Below are the minimum optical phonon frequency, density and mean nearest-neighbour distance of 6 crystals of space group P-6m2 that contain carbon. The values come from PBE calculations done in Quantum ESPRESSO, not from measurement. No calculation was needed for the mean atomic mass, which is given by the formula.

| crystal | min. optical phonon at Γ (cm⁻¹) | mean atomic mass (u) | density (g/cm³) | mean nearest-neighbour distance (Å) |
|---|---|---|---|---|
| Ta2CN | 126.6 | 97 | 14.34 | 2.2466 |
| Nb2MoCN2 | 155.3 | 54 | 8.21 | 2.2012 |
| Nb2CO | 187.1 | 53 | 7.81 | 2.2506 |
| Nb3CN2 | 153.5 | 53 | 7.93 | 2.2317 |
| KSrCO3F | 67.7 | 29 | 2.94 | 1.8428 |
| MgSc2C2 | 104.3 | 28 | 2.92 | 2.1985 |

As a rule, the mean nearest-neighbour distance tends to be larger where the minimum optical phonon frequency is higher. Compare Nb2MoCN2 and Ta2CN: Nb2MoCN2 has a higher minimum optical phonon frequency, 155.3 cm⁻¹ against 126.6 cm⁻¹, and still its mean nearest-neighbour distance of 2.2012 Å is smaller than the 2.2466 Å of Ta2CN.